**Computed mean nearest-neighbour distance and lattice parameter c for crystals of space group Pmn2_1**

The table lists the mean nearest-neighbour distance and lattice parameter c of 11 crystals of space group Pmn2_1, calculated with revPBE in SIESTA 5.4.2. The mean atomic mass follows from the chemical formula alone. The calculations say nothing about whether each crystal can actually be made. Several of them are hypothetical.

| crystal | mean atomic mass (u) | mean nearest-neighbour distance (Å) | c (Å) |
|---|---|---|---|
| Li2AlCuN2 | 22.07 | 1.98 | 4.8386 |
| Li2AlAgN2 | 29.46 | 2.03 | 4.9400 |
| Mg2SeS | 39.91 | 2.54 | 5.9261 |
| Li2AlAuN2 | 44.31 | 2.06 | 5.1581 |
| TiNiSiGe | 51.82 | 2.45 | 5.1296 |
| CoNiSiGe | 54.59 | 2.33 | 5.9088 |
| Zn2SeS | 60.45 | 2.43 | 5.6808 |
| NiPdSiGe | 66.46 | 2.41 | 6.0839 |
| Cd2SeS | 83.96 | 2.63 | 6.1422 |
| NiPtSiGe | 88.62 | 2.41 | 5.9862 |
| PdPtSi2 | 89.42 | 2.46 | 6.1383 |

The lattice parameter c ranges from 4.8386 Å for Li2AlCuN2 to 6.1422 Å for Cd2SeS. Crystals with a higher mean atomic mass tend to have a larger lattice parameter c. Compared with Mg2SeS, TiNiSiGe goes against the tendency. Its mean atomic mass is higher (51.82 u against 39.91 u), but its lattice parameter c is smaller (5.1296 Å against 5.9261 Å).